In the following table, 11 crystals that contain silicon are compared by their formation energy, density and volume per atom, as calculated with PBEsol in VASP 6.6.1. Unlike the other columns, the mean atomic mass is derived from the formula rather than from the calculations.

```
crystal     structure  formation energy (eV/atom)  mean atomic mass (u)  density (g/cm³)  volume per atom (Å³)
SiO2         I4_1/amd                       −2.76                 20.03              3.8                 8.651
Co3NiSiGe          Pm                       −0.40                 56.03              8.6                10.774
Zn3Ni10Si3       Amm2                       −0.43                 54.21              8.2                10.926
Co2RuSi3       P4/mmm                       −0.58                 50.53              7.6                11.083
VCo3Si8          Cmmm                       −0.39                 37.70              4.7                13.199
Ta2SiSnC4        P3m1                        0.36                 69.59              8.5                13.564
TiSi             Cmmm                       −0.62                 37.98              4.5                14.113
ZrVPd2Si4        Pmmm                       −0.56                 58.42              6.8                14.219
RbAlSiO4         P6_3                       −2.86                 29.22              3.2                15.146
HfWSi            Ima2                       −0.48                130.14             13.5                15.997
YInMoSiS8       I-4m2                       −0.66                 48.69              3.4                23.613
```

- Among these crystals, HfWSi shows the highest density (13.5 g/cm³), while RbAlSiO4 shows the lowest (3.2 g/cm³).
- Across the table, the density is usually higher where the mean atomic mass is higher.
- Against this tendency, the density of ZrVPd2Si4 is lower than that of Zn3Ni10Si3, 6.8 g/cm³ as opposed to 8.2 g/cm³, even though ZrVPd2Si4 has the higher mean atomic mass of the two (58.42 u as opposed to 54.21 u).
- The lower density of ZrVPd2Si4 compared with Zn3Ni10Si3 comes entirely from volume. Each atom of ZrVPd2Si4 occupies 14.219 Å³, against 10.926 Å³ in Zn3Ni10Si3, which more than offsets the heavier atoms of ZrVPd2Si4.